## Mean nearest-neighbour distance, elastic constant C44, elastic constant C13 and elastic constant C12 of crystals that contain gold

Using WC in SIESTA 5.4.2, we calculated the mean nearest-neighbour distance, elastic constant C44, elastic constant C13 and elastic constant C12 of 6 crystals that contain gold, and the results are listed below.

| crystal | structure | mean nearest-neighbour distance (Å) | C44 (GPa) | C13 (GPa) | C12 (GPa) |
|---|---|---|---|---|---|
| Cs2AuBiBr6 | P4/mmm | 3.00 | 4.7 | 12.4 | 11.85 |
| BaAu2Se2 | I4/mmm | 2.92 | 12.6 | 56.3 | 45.30 |
| NaAuCl2 | P4/mmm | 2.73 | 3.7 | 36.2 | 54.53 |
| AuSn | NiAs type | 2.84 | 30.2 | 65.8 | 85.23 |
| InAu | NiAs type | 2.83 | 41.5 | 82.5 | 94.98 |
| Zn3Au | P-6m2 | 2.65 | 52.7 | 86.1 | 107.37 |

On the whole, elastic constant C12 and mean nearest-neighbour distance pull in opposite directions here: where the elastic constant C12 is higher, the mean nearest-neighbour distance is usually smaller. Exceptions exist. Take AuSn: its elastic constant C12, 85.23 GPa, is higher than that of NaAuCl2, 54.53 GPa. Yet its mean nearest-neighbour distance, 2.84 Å, is larger than that of NaAuCl2, 2.73 Å. The largest mean nearest-neighbour distance in the table belongs to Cs2AuBiBr6 (3.00 Å). The smallest mean nearest-neighbour distance belongs to Zn3Au (2.65 Å).